The following table gives calculated values of the isotopically pure lattice thermal conductivity at 300 K and lattice parameter a for 7 crystals of space group P3m1. All calculations were carried out with PBEsol in GPAW 26.7.0.

| crystal | lattice thermal conductivity at 300 K, single isotopes (W/(m K)) | a (Å) |
|---|---|---|
| AlInAsP | 31 | 4.063 |
| Si7Ge5 | 52 | 3.898 |
| Si3Ge | 66 | 3.870 |
| Al2BAs3 | 29 | 3.802 |
| BeCdSeS | 13 | 3.798 |
| ZnBeS2 | 34 | 3.599 |
| B3BiAs2 | 149 | 3.536 |

The values of the isotopically pure lattice thermal conductivity at 300 K spanned the range between BeCdSeS, with 13 W/(m K), and B3BiAs2, with 149 W/(m K). Across these crystals, the isotopically pure lattice thermal conductivity at 300 K did not follow the lattice parameter a in any recognisable way.